### Change in volume per atom and distance to the site's neighbours of aluminium-doped crystals

I calculated the change in volume per atom and distance to the site's neighbours of 15 aluminium-doped crystals with MACE-MPA-0. The program used was MACE. The results are collected in the table.

| crystal | crystal structure | defect | change in volume (%) | mean distance to neighbours (Å) |
|---|---|---|---|---|
| HgTe | zinc blende | Al-doped, cell of 32 atoms | 0.225 | 2.6932 |
| Si3N4 | I-43d | Al-doped, cell of 28 atoms | 1.205 | 1.8664 |
| GaInAsP | Pmm2 | Al-doped, −1% biaxial strain in the (100) plane, cell of 32 atoms | -0.093 | 2.4423 |
| ZnSiN2 | P3m1 | Al-doped, cell of 36 atoms | -0.541 | 1.8988 |
| MnGaCo2 | Heusler | Al-doped, cell of 32 atoms | -0.138 | 2.4751 |
| Si9Ge | Cm | Al-doped, cell of 30 atoms | 1.095 | 2.4553 |
| MgZnO2 | Cmmm | Al-doped, +1.6% biaxial strain in the (001) plane, cell of 32 atoms | -0.071 | 1.8129 |
| InAs | zinc blende | Al-doped, cell of 32 atoms | -1.527 | 2.5182 |
| Si7Ge | R3 | Al-doped, cell of 32 atoms | 0.362 | 2.4884 |
| Pd6Si2Ge | P-62m | Al-doped, cell of 27 atoms | 0.481 | 2.6620 |
| SiC | P6_3mc | Al-doped, cell of 48 atoms | 0.639 | 1.9840 |
| Mg3ZnO4 | Pm-3m | Al-doped, cell of 32 atoms | 0.235 | 1.9676 |
| Ni | fcc | Al-doped, cell of 27 atoms | 0.465 | 2.5029 |
| Si5Ge3Sn6 | Cm | Al-doped, cell of 28 atoms | -1.091 | 2.6553 |
| Si3Ge5 | P3m1 | Al-doped, cell of 32 atoms | 0.304 | 2.4610 |

The table spans values of the distance to the site's neighbours from 1.8129 Å to 2.6932 Å. The top value is found for Al-doped HgTe. The bottom value is found for Al-doped MgZnO2. There is no obvious pattern linking the change in volume per atom to the distance to the site's neighbours in these data.